The table below lists the band gap, volume per atom and formation energy of 7 crystals of space group C2/m that contain silicon, all calculated with WC in SIESTA 5.4.2. As a rule, band gaps from WC come out smaller than those found by measurement.

| crystal | band gap (eV) | volume per atom (Å³) | formation energy (eV/atom) |
|---|---|---|---|
| HfCoNiSi2 | 0.0 | 13.2 | −0.78 |
| ZrHfCo2Ni2Si4 | 0.0 | 13.3 | −0.82 |
| SiSn3O8 | 0.8 | 11.2 | −1.92 |
| SiGe3O8 | 1.7 | 9.2 | −1.97 |
| ZnSiO3 | 2.9 | 9.5 | −2.28 |
| Mg2SiGeO6 | 3.2 | 8.8 | −2.38 |
| MgSiO3 | 4.3 | 9.3 | −2.71 |

There is a general tendency for the volume per atom to be smaller when the band gap is larger, but it is a tendency, not a strict rule. For ZnSiO3 and SiGe3O8, the band gap is 2.9 eV and 1.7 eV, and the volume per atom is 9.5 Å³ and 9.2 Å³. Here the crystal with the larger band gap has the larger volume per atom, against the tendency. If you sort by volume per atom, ZrHfCo2Ni2Si4 comes out on top with 13.3 Å³ and Mg2SiGeO6 at the bottom with 8.8 Å³.